For 10 crystals that contain indium, band gaps were calculated with revPBE, using SIESTA 5.4.2. The table gives the results. These calculations used structures already relaxed with PBE. The formula alone gives the mean atomic mass. It is not an output of the calculations.

\begin{tabular}{lrr}
\hline
crystal & band gap (eV) & mean atomic mass (u) \\
\hline
YScInN3 (P3m1) & 1.197 & 48.45 \\
In8Sb3As2P3 (P3m1) & 0.000 & 95.41 \\
Sc2GaIn2N5 (R3m) & 1.638 & 45.93 \\
Zn2Al3InO8 (Cm) & 2.306 & 32.47 \\
Sc2GaIn3N6 (P4mm) & 0.151 & 49.01 \\
Sc4InN5 (I4/mmm) & 0.268 & 36.47 \\
GaIn2BBi4 (P3m1) & 0.000 & 143.26 \\
AlGa6InN8 (P-42m) & 1.549 & 42.01 \\
Ga3InSb4 (Pm) & 0.000 & 101.38 \\
TiIn2MoO6 (P4/mmm) & 0.000 & 46.95 \\
\hline
\end{tabular}

Mostly, the band gap is smaller in crystals whose mean atomic mass is higher. The tendency does not always hold. For Sc2GaIn2N5, the mean atomic mass is higher than for Sc4InN5 (45.93 u against 36.47 u), and still its band gap is larger (1.638 eV against 0.268 eV). Similar mean atomic mass does not mean similar band gap. For YScInN3 and Sc2GaIn3N6, the mean atomic mass is 48.45 u and 49.01 u, the band gap 1.197 eV and 0.151 eV.